This table lists the volume per atom, formation energy and density of 8 crystals of space group P3m1, calculated with PBE in the unnamed plane-wave code. The mean atomic mass is not a calculated result. It follows directly from the chemical formula.

```
crystal     volume per atom (Å³)  mean atomic mass (u)  formation energy (eV/atom)  density (g/cm³)
In4SbP3                    28.79                  84.2                     −0.1625            4.860
AlGa2SbAs2                 25.87                  73.0                     −0.2675            4.686
SiGe3                      22.84                  61.5                      0.0336            4.470
AlGa2As2P                  22.68                  57.9                     −0.4310            4.237
Si20SnC3                   18.28                  29.9                      0.2200            2.712
ZrTa2NbN4                  13.65                  75.3                     −0.8382            9.157
AlGa5N6                    11.57                  38.3                     −0.5943            5.496
ZrHfTaN3                   11.53                  82.1                     −1.4135           11.823
```

- A higher formation energy goes, for most of the crystals, with a larger volume per atom.
- The tendency does not hold for Si20SnC3 and AlGa2SbAs2. Although the formation energy of Si20SnC3 is higher (0.2200 eV/atom compared with −0.2675 eV/atom), its volume per atom, 18.28 Å³, is smaller than that of AlGa2SbAs2, 25.87 Å³.
- Values of the volume per atom lie between 11.53 Å³, for ZrHfTaN3, and 28.79 Å³, for In4SbP3.
- For the 3 crystals that contain nitrogen, the volume per atom averages 12.25 Å³. The other crystals average 23.69 Å³.